Tungsten-doped crystals: substitution energy, distance to the site's neighbours and change in volume per atom

For 9 tungsten-doped crystals, we calculated the substitution energy, distance to the site's neighbours and change in volume per atom. The calculations used PBE and were carried out in VASP 6.6.1.

| crystal | crystal structure | defect | substitution energy (eV) | mean distance to neighbours (Å) | change in volume (%) |
|---|---|---|---|---|---|
| Rb2TiCl6 | Fm-3m | W-doped, cell of 36 atoms | 3.9 | 2.39 | 0.16 |
| ZrTiN2 | R-3m | W-doped, cell of 28 atoms | 3.3 | 2.20 | 0.12 |
| Li2TaNbO6 | Amm2 | W-doped, cell of 40 atoms | 3.2 | 1.94 | -0.15 |
| KNbO3 | R3m | W-doped, cell of 35 atoms | 2.3 | 1.96 | -3.05 |
| Li2TaNbS6 | Pmc2_1 | W-doped, cell of 40 atoms | 1.8 | 2.43 | -0.92 |
| TaNbN2 | P-6m2 | W-doped, cell of 32 atoms | 1.6 | 2.21 | -0.43 |
| Nb3Ga | Pm-3n | W-doped, cell of 32 atoms | 0.4 | 2.98 | -0.46 |
| Nb | bcc | W-doped, cell of 32 atoms | -0.1 | 2.83 | -0.44 |
| HfV2 | cubic Laves | W-doped, cell of 24 atoms | -0.5 | 2.62 | 0.86 |

The substitution energy is highest for W-doped Rb2TiCl6 (3.9 eV) and lowest for W-doped HfV2 (-0.5 eV). Crystals with a larger distance to the site's neighbours tend to have a lower substitution energy.

The tendency does not hold for W-doped Rb2TiCl6 and W-doped KNbO3. Of the two, W-doped Rb2TiCl6 has the larger distance to the site's neighbours, at 2.39 Å compared with 1.96 Å. But its substitution energy of 3.9 eV is higher than the 2.3 eV of W-doped KNbO3. Take W-doped Rb2TiCl6 and W-doped Li2TaNbS6. Their distance to the site's neighbours is almost equal, at 2.39 Å and 2.43 Å. Yet the substitution energy is 3.9 eV for one and 1.8 eV for the other.

The defects are all neutral. Their energies are given for atoms exchanged with the pure elements.